### Mean nearest-neighbour distance, density of states near the Fermi level and surface energy for films that contain molybdenum

This memo covers 12 films that contain molybdenum. Their mean nearest-neighbour distance, density of states near the Fermi level and surface energy were calculated with VASP 6.6.1 using PBE, and the results are tabulated below.

| crystal | crystal structure | film | mean nearest-neighbour distance (Å) | DOS within 0.2 eV of the Fermi level (states/eV per atom) | surface energy (J/m²) |
|---|---|---|---|---|---|
| MoC(11-20) | WC type | 10.2 Å | 2.14 | 0.447 | 3.33 |
| TaMo(100) | Cmmm | 4.9 Å | 2.65 | 1.540 | 3.14 |
| NbMo2(100) | Fmmm | 8.0 Å | 2.58 | 1.058 | 3.08 |
| WMoC(001) | P2_1/c | 9.1 Å | 2.08 | 0.637 | 3.07 |
| W4Mo(010) | Fmmm | 4.5 Å | 2.60 | 1.063 | 3.01 |
| VMo4(010) | Fmmm | 4.4 Å | 2.52 | 1.125 | 2.72 |
| CoNiCuMo(100) | I-4m2 | 5.4 Å | 2.47 | 1.349 | 2.43 |
| WMoSi4(010) | P2_1/m | 6.8 Å | 2.56 | 0.639 | 2.20 |
| Mo2AsP(010) | Pmc2_1 | 12.8 Å | 2.44 | 0.621 | 2.15 |
| NbMoN2(11-20) | P-6m2 | 5.9 Å | 2.08 | 0.525 | 1.66 |
| TiMoCS(11-20) | P-6m2 | 6.4 Å | 2.13 | 0.612 | 1.60 |
| TaMoO4(001) | P2_1/c | 5.0 Å | 1.92 | 0.532 | 1.23 |

Crystals whose mean nearest-neighbour distance is larger mostly show a higher density of states near the Fermi level as well. Compare NbMo2(100) with CoNiCuMo(100): mean nearest-neighbour distance 2.58 Å against 2.47 Å, density of states near the Fermi level 1.058 states/eV per atom against 1.349 states/eV per atom. Here the larger mean nearest-neighbour distance comes with a lower density of states near the Fermi level, contrary to the tendency. Another exception concerns MoC(11-20) and WMoC(001). Although MoC(11-20) has the larger mean nearest-neighbour distance of the two, 2.14 Å as opposed to 2.08 Å, its density of states near the Fermi level of 0.447 states/eV per atom is lower than the 0.637 states/eV per atom found for WMoC(001).